The table below covers 13 antimony-doped crystals that contain sulfur. Its columns give the change in volume per atom and distance to the site's neighbours. None of these values was measured. They come from MACE-MPA-0+D3(BJ) calculations in MACE.

| crystal | crystal structure | defect | change in volume (%) | mean distance to neighbours (Å) |
|---|---|---|---|---|
| Mo2SeS3 | P-3m1 | Sb-doped, cell of 36 atoms | 0.53 | 2.73 |
| ZnHgTeS | Pmm2 | Sb-doped, cell of 32 atoms | -0.70 | 2.65 |
| GaInSeS | P-6m2 | Sb-doped, cell of 32 atoms | 0.40 | 2.60 |
| SnSeS | P3m1 | Sb-doped, cell of 24 atoms | 0.68 | 2.66 |
| Cu2ZnSnS4 | I-42m | Sb-doped, cell of 32 atoms | 0.79 | 2.54 |
| Mo2TeS3 | Imm2 | Sb-doped, cell of 24 atoms | 4.40 | 2.80 |
| WS2 | P6_3/mmc | Sb-doped, cell of 24 atoms | 2.48 | 2.56 |
| Mo4Se5S3 | Cm | Sb-doped, cell of 24 atoms | 2.94 | 2.66 |
| W3MoSe5S3 | P3m1 | Sb-doped, cell of 36 atoms | 0.21 | 2.76 |
| ZrSnSe2S2 | P3m1 | Sb-doped, cell of 24 atoms | 0.17 | 2.65 |
| GaTlSeS | P3m1 | Sb-doped, cell of 32 atoms | 0.65 | 2.67 |
| ZrHfTi2S8 | P2/m | Sb-doped, cell of 24 atoms | 2.82 | 2.59 |
| PtS2 | CdI2 type | Sb-doped, cell of 27 atoms | 2.69 | 2.63 |

The change in volume per atom spans a range from -0.70 % for Sb-doped ZnHgTeS to 4.40 % for Sb-doped Mo2TeS3. In this table, the distance to the site's neighbours and the change in volume per atom show no clear relation. Here is a pair with almost the same distance to the site's neighbours: Sb-doped Mo4Se5S3 at 2.66 Å, Sb-doped GaTlSeS at 2.67 Å. The change in volume per atom tells them apart. It is 2.94 % for Sb-doped Mo4Se5S3 and 0.65 % for Sb-doped GaTlSeS.